**Computed volume per atom and effective hole mass for crystals that contain barium**

I computed the volume per atom and effective hole mass for 9 crystals that contain barium with PBE, using VASP 6.6.1, and collect the results in the following table.

\begin{tabular}{lrr}
\hline
crystal & volume per atom (Å³) & hole mass (mₑ) \\
\hline
BaLiPdH3 (P6\_3/mmc) & 14.97 & 0.475 \\
Ba3MgZn2B3O9F3 (R3) & 14.14 & 2.148 \\
BaSnS3 (P6\_3/mmc) & 26.73 & 0.604 \\
BaTiSnPbO6 (Pm) & 13.94 & 1.520 \\
BaSrTi2O6 (R3m) & 12.93 & 1.374 \\
BaTiO3 (R3m) & 13.54 & 1.553 \\
BaTi2SnO6 (I4mm) & 14.79 & 1.223 \\
Ba3Nb2PbO9 (P-3m1) & 16.41 & 0.611 \\
BaPt2S3 (P4\_12\_12) & 24.48 & 1.102 \\
\hline
\end{tabular}

Among these crystals, the volume per atom of BaSnS3 is largest, at 26.73 Å³, while that of BaSrTi2O6 is smallest, at 12.93 Å³. In most cases, the crystal with the larger effective hole mass has the smaller volume per atom. One counterexample is Ba3MgZn2B3O9F3 compared with BaSrTi2O6. Its effective hole mass is larger (2.148 mₑ versus 1.374 mₑ), while its volume per atom is larger (14.14 Å³ versus 12.93 Å³). Likewise, BaPt2S3 has a larger effective hole mass than BaLiPdH3 (1.102 mₑ against 0.475 mₑ), but I find its volume per atom to be larger: 24.48 Å³ against 14.97 Å³. The mean volume per atom is 14.29 Å³ among the 6 crystals that contain oxygen and 22.06 Å³ among the others.